VASP 6.6.1 was used to calculate the maximum zone-centre phonon frequency without LO shift, Drude plasma energy and c-axis product of resistivity and mean free path of 14 crystals that contain titanium with PBEsol, and the results were entered in the table. The mean atomic mass listed for each crystal followed from its formula and was not computed.

```
crystal   structure  max. phonon at Γ, no LO shift (cm⁻¹)  Drude plasma energy (eV)  mean atomic mass (u)  c-axis product of resistivity and mean free path (×10⁻¹⁶ Ω m²)
TiVSi2         R-3m                                431.81                       3.2                 38.74                                                           26.27
TiAl2Cu      P4/mmm                                381.38                       4.5                 41.34                                                            9.74
Ti2AlCu        P4mm                                295.18                       3.5                 46.57                                                           20.43
TiIr3        I4/mmm                                242.39                       5.1                156.13                                                            8.52
TiAlIr         I4mm                                373.79                       3.3                 89.02                                                           13.92
Hf2TiSi3      P-3m1                                395.75                       2.6                 81.52                                                           33.16
TiCuW        P4/nmm                                285.72                       4.5                 98.42                                                           16.60
Ti2CN        P4/mmm                                609.03                       5.9                 30.44                                                            8.92
ScTiN2         R-3m                                631.60                       5.8                 30.21                                                            9.32
Ti2CuRu      P4/mmm                                317.85                       4.3                 65.09                                                            7.86
TiVMoC2         R3m                                689.67                       4.2                 43.76                                                           13.04
Ti3Cu2       I4/mmm                                298.45                       4.0                 54.14                                                           19.61
NaTiS2         R-3m                                396.84                       3.4                 33.74                                                          162.27
TiH2         I4/mmm                               1372.03                       3.2                 16.63                                                           13.73
```

TiH2 showed the highest maximum zone-centre phonon frequency without LO shift in the table (1372.03 cm⁻¹), while the lowest maximum zone-centre phonon frequency without LO shift, 242.39 cm⁻¹, was found for TiIr3. A higher mean atomic mass mostly went together with a lower maximum zone-centre phonon frequency without LO shift. The tendency did not hold for TiAlIr and Ti2AlCu. With a higher mean atomic mass (89.02 u against 46.57 u), TiAlIr nevertheless had the higher maximum zone-centre phonon frequency without LO shift of the two (373.79 cm⁻¹ against 295.18 cm⁻¹). The tendency did not hold for TiVMoC2 and NaTiS2 either. Of the two, TiVMoC2 had the higher mean atomic mass (43.76 u, against 33.74 u for NaTiS2), and yet the maximum zone-centre phonon frequency without LO shift of TiVMoC2, 689.67 cm⁻¹, was higher than the 396.84 cm⁻¹ of NaTiS2.